Calculated Drude plasma energy, mean nearest-neighbour distance, product of resistivity and mean free path and density of states near the Fermi level across elemental crystals

For 8 elemental crystals, the table gives the Drude plasma energy, mean nearest-neighbour distance, product of resistivity and mean free path and density of states near the Fermi level that SIESTA yields at the vdW-DF-C09 level.

```
crystal  structure  Drude plasma energy (eV)  mean nearest-neighbour distance (Å)  resistivity × mean free path (×10⁻¹⁶ Ω m²)  DOS within 0.2 eV of the Fermi level (states/eV per atom)
Mg             hcp                       7.8                                3.169                                        9.56                                                      0.365
In          I4/mmm                      10.3                                3.221                                        7.46                                                      0.419
In            Cmcm                       9.7                                3.282                                        7.78                                                      0.456
In             hcp                       9.8                                3.312                                        7.59                                                      0.473
In            R-3m                       9.4                                3.336                                        7.97                                                      0.523
Re             hcp                       7.8                                2.735                                        5.78                                                      0.780
Ir             fcc                      10.7                                2.717                                        3.66                                                      0.928
Pt             fcc                       8.8                                2.775                                        3.50                                                      1.811
```

A higher density of states near the Fermi level tends to go with a smaller product of resistivity and mean free path in this set. An exception is In (R-3m), whose density of states near the Fermi level of 0.523 states/eV per atom is higher than that of In (I4/mmm) (0.419 states/eV per atom), while its product of resistivity and mean free path, 7.97 ×10⁻¹⁶ Ω m², is larger than that of In (I4/mmm), 7.46 ×10⁻¹⁶ Ω m². The density of states near the Fermi level ranges from 0.365 states/eV per atom for Mg to 1.811 states/eV per atom for Pt.